# Calculated outward shift of the neighbours, density of states near the Fermi level, maximum shift of a host atom and defect formation energy for point defects in crystals that contain nitrogen

In this exercise we look at 10 point defects in crystals that contain nitrogen. Their outward shift of the neighbours, density of states near the Fermi level, maximum shift of a host atom and defect formation energy were calculated with r2SCAN+D3(BJ), using the unnamed plane-wave code, and are listed in the table.

\begin{tabular}{lrrrrrr}
\hline
crystal & crystal structure & defect & mean outward shift of neighbours (Å) & DOS within 0.4 eV of the Fermi level (states/eV per atom) & max. shift of a host atom (Å) & defect formation energy (eV) \\
\hline
TaNb3VN5 & P3m1 & N vacancy (site 4 of 5), cell of 39 atoms & 0.012 & 0.2 & 0.0 & 5.0 \\
Nb2WCN2 & P3m1 & C vacancy, cell of 23 atoms & 0.007 & 0.3 & 0.0 & 3.5 \\
ZrTi2N3 & I4/mmm & Zr vacancy, cell of 29 atoms & 0.074 & 0.3 & 0.1 & 3.4 \\
Ta2CN & P3m1 & Ta vacancy (next to 3 C and 1 N), cell of 35 atoms & 0.163 & 0.4 & 0.6 & 3.4 \\
Ti3CN2 & P-3m1 & N vacancy, cell of 23 atoms & 0.058 & 0.4 & 0.1 & 3.3 \\
ZrTi4N5 & C2/m & Ti vacancy (site 1 of 2), cell of 29 atoms & 0.085 & 0.3 & 0.1 & 3.1 \\
ZrTiInN & P-6m2 & In vacancy (next to 6 In and 6 Ti), cell of 31 atoms & -0.009 & 0.5 & 0.1 & 2.6 \\
Sc5N4 & R-3m & Sc vacancy (site 1 of 3), cell of 35 atoms & 0.122 & 0.2 & 0.1 & 2.5 \\
NbMoN2 & P-6m2 & Mo-on-Nb antisite, cell of 48 atoms & -0.026 & 0.5 & 0.0 & 1.8 \\
WN & wurtzite & W vacancy, cell of 35 atoms & 0.053 & 0.5 & 0.3 & 1.7 \\
\hline
\end{tabular}

Of all the crystals listed, the Ta vacancy in Ta2CN has the largest outward shift of the neighbours (0.163 Å) and the Mo-on-Nb antisite in NbMoN2 the smallest (-0.026 Å). On the whole, the maximum shift of a host atom is larger where the outward shift of the neighbours is larger. The Ti vacancy in ZrTi4N5 goes against this tendency. Its outward shift of the neighbours is larger than that of the W vacancy in WN (0.085 Å against 0.053 Å), yet its maximum shift of a host atom, 0.1 Å, is smaller than the 0.3 Å of the W vacancy in WN. Another case to look at is the N vacancy in TaNb3VN5 compared with the In vacancy in ZrTiInN. Although the N vacancy in TaNb3VN5 has the larger outward shift of the neighbours of the two, at 0.012 Å against -0.009 Å, its maximum shift of a host atom is smaller: 0.0 Å for the N vacancy in TaNb3VN5, 0.1 Å for the In vacancy in ZrTiInN.